Outward shift of the neighbours and maximum shift of a host atom across germanium vacancies

For 10 germanium vacancies, we calculated the outward shift of the neighbours and maximum shift of a host atom with PBE in VASP 6.6.1, and the results are gathered in the table below.

```
crystal	crystal structure	defect	mean outward shift of neighbours (Å)	max. shift of a host atom (Å)
SiGe7Sn2	R3m	Ge vacancy (site 6 of 7), cell of 29 atoms	-0.271	0.31
SiGe7	Amm2	Ge vacancy (site 2 of 5), cell of 31 atoms	-0.304	0.47
Si11Ge	P3m1	Ge vacancy, cell of 47 atoms	-0.121	0.23
SiGe2SnO8	Pmmm	Ge vacancy (site 2 of 2), cell of 35 atoms	0.099	0.12
Si3Ge	R3	Ge vacancy (site 2 of 3), cell of 23 atoms	-0.161	0.40
Ge2SnN4	Pm	Ge vacancy (site 4 of 4), cell of 27 atoms	0.046	0.47
Si2Ge	Cm	Ge vacancy (next to 2 Ge and 2 Si), cell of 23 atoms	-0.186	0.31
SiGe3	P3m1	Ge vacancy (site 6 of 6), cell of 31 atoms	-0.641	2.20
HfGe2SnO8	C222	Ge vacancy, cell of 35 atoms	0.230	0.59
Ge3Sn3N8	R3	Ge vacancy, cell of 27 atoms	0.274	0.61
```

For this set of crystals, the outward shift of the neighbours and the maximum shift of a host atom vary without any clear link between them.